# Calculated change in volume per atom and distance to the site's neighbours of point defects in crystals that contain aluminium

Calculations with the chgnet package at the CHGNet 0.3.0 level furnish the change in volume per atom and distance to the site's neighbours of the 16 point defects in crystals that contain aluminium collected in the following table.

```
crystal,crystal structure,defect,change in volume (%),mean distance to neighbours (Å)
Al2CO,P-6m2,"P-doped, cell of 32 atoms",8.0,2.34
AlFe2B2,Cmmm,25% N,4.9,1.55
AlNi,CsCl type,6.25% Hf,2.2,2.61
Al3As2P,P3m1,8.33% Sn,2.1,2.59
Sc5Al2N7,I-4m2,14.3% C,2.1,2.10
AlGa2As3,Cmc2_1,"Te-doped, cell of 24 atoms",1.9,2.74
Al4Co2CuIr,R-3m,"Ag-doped, cell of 32 atoms",1.4,2.60
NbAlPb2O6,Pmm2,16.7% N,1.1,2.03
YAlO3,R32,"Ge-doped, cell of 40 atoms",1.0,1.98
Al3GaO6,R3,"Ge-doped, cell of 40 atoms",1.0,1.96
AlP,zinc blende,"Ge-doped, cell of 32 atoms",0.9,2.49
Al2GaB2N5,R3m,"Ge-doped, cell of 40 atoms",0.6,1.85
Al3Ga2InSb6,P3m1,"Mg-doped, cell of 36 atoms",0.4,2.80
AlGaInP3,P3m1,"Zn-doped, cell of 24 atoms",0.1,2.40
ZnAl2S4,I-4,10% Ge,0.0,2.30
Al3BAs4,R3m,"Ga-doped, cell of 32 atoms",-0.1,2.46
```

No crystal in the table exceeds P-doped Al2CO in change in volume per atom (8.0 %), and none falls below Ga-doped Al3BAs4 (-0.1 %). One looks in vain here for a systematic link between the distance to the site's neighbours and the change in volume per atom. A similar distance to the site's neighbours does not guarantee a similar change in volume per atom: P-doped Al2CO (2.34 Å) and ZnAl2S4 with 10% Ge (2.30 Å) have changes in volume per atom of 8.0 % and 0.0 % respectively.